Here are the electron affinity, ionisation energy and band gap I got for 9 films with (110) faces. All values were calculated in VASP 6.6.1 with LAK. Before these runs, the structures had already been relaxed with PBEsol.

\begin{tabular}{lrrrrr}
\hline
crystal & crystal structure & film & electron affinity (eV) & ionisation energy (eV) & band gap (eV) \\
\hline
AlSb(110) & zinc blende & 10.9 Å & 4.126 & 5.010 & 0.885 \\
BeTe(110) & zinc blende & 6.0 Å & 3.880 & 5.560 & 1.680 \\
ZrSiO4(110) & I4\_1/amd & 9.4 Å & 3.407 & 8.228 & 4.821 \\
Pb3SeS2(110) & I4/mmm & 9.0 Å & 3.200 & 4.492 & 1.292 \\
MgO(110) & rock salt & 7.4 Å & 2.517 & 4.888 & 2.371 \\
CaTe(110) & rock salt & 4.5 Å & 2.514 & 5.001 & 2.486 \\
NaCl(110) & rock salt & 15.8 Å & 1.479 & 6.662 & 5.184 \\
LiH(110) & rock salt & 5.6 Å & 0.963 & 4.788 & 3.825 \\
RbCl(110) & CsCl type & 13.7 Å & 0.718 & 5.872 & 5.154 \\
\hline
\end{tabular}

There was a general tendency for a larger electron affinity to go with a smaller band gap. This did not hold for ZrSiO4(110) compared with MgO(110). With a larger electron affinity of 3.407 eV against 2.517 eV, ZrSiO4(110) still had a larger band gap, 4.821 eV against 2.371 eV.